The table lists the maximum zone-centre phonon frequency without LO shift, Poisson's ratio and Debye temperature of 13 crystals that contain tin, calculated with PBEsol in the unnamed plane-wave code.

\begin{tabular}{lrrr}
\hline
crystal & max. phonon at Γ, no LO shift (cm⁻¹) & Poisson's ratio & elastic Debye temperature (K) \\
\hline
SnPb6Se7 (R-3m) & 152.77 & 0.26 & 211.7 \\
Cs2SnI6 (Fm-3m) & 157.91 & 0.29 & 99.0 \\
SnPbSeS (R3m) & 185.06 & 0.26 & 239.9 \\
InNiSn (I4/mmm) & 187.40 & 0.30 & 274.4 \\
In2Ni2SnSb (P-4m2) & 191.04 & 0.33 & 259.6 \\
GeSnSeS (R3m) & 205.06 & 0.24 & 272.7 \\
GeSn2Se2S (P3m1) & 211.62 & 0.26 & 250.3 \\
Rh7Sn (Fm-3m) & 258.43 & 0.28 & 456.2 \\
GeSn2C (P-4m2) & 472.68 & 0.29 & 295.2 \\
PtSnO2 (R-3m) & 490.24 & 0.41 & 215.0 \\
Si11Sn (P3m1) & 495.63 & 0.26 & 499.6 \\
Si5Sn2C (Cmm2) & 571.08 & 0.29 & 401.7 \\
MgSn3C4N8 (R-3m) & 1940.99 & 0.34 & 347.6 \\
\hline
\end{tabular}

SnPb6Se7 shows the lowest maximum zone-centre phonon frequency without LO shift, 152.77 cm⁻¹, and MgSn3C4N8 the highest, 1940.99 cm⁻¹. Crystals with a higher maximum zone-centre phonon frequency without LO shift mostly have a higher Debye temperature as well. PtSnO2 breaks the pattern relative to InNiSn. Its maximum zone-centre phonon frequency without LO shift is higher (490.24 cm⁻¹ against 187.40 cm⁻¹), and still its Debye temperature is lower (215.0 K against 274.4 K). Of the crystals, 3 contain carbon. Their mean maximum zone-centre phonon frequency without LO shift is 994.92 cm⁻¹, compared with 253.52 cm⁻¹ for the rest. Nearly equal maximum zone-centre phonon frequencies without LO shift, 490.24 cm⁻¹ for PtSnO2 and 495.63 cm⁻¹ for Si11Sn, come with Debye temperatures that differ clearly, 215.0 K and 499.6 K.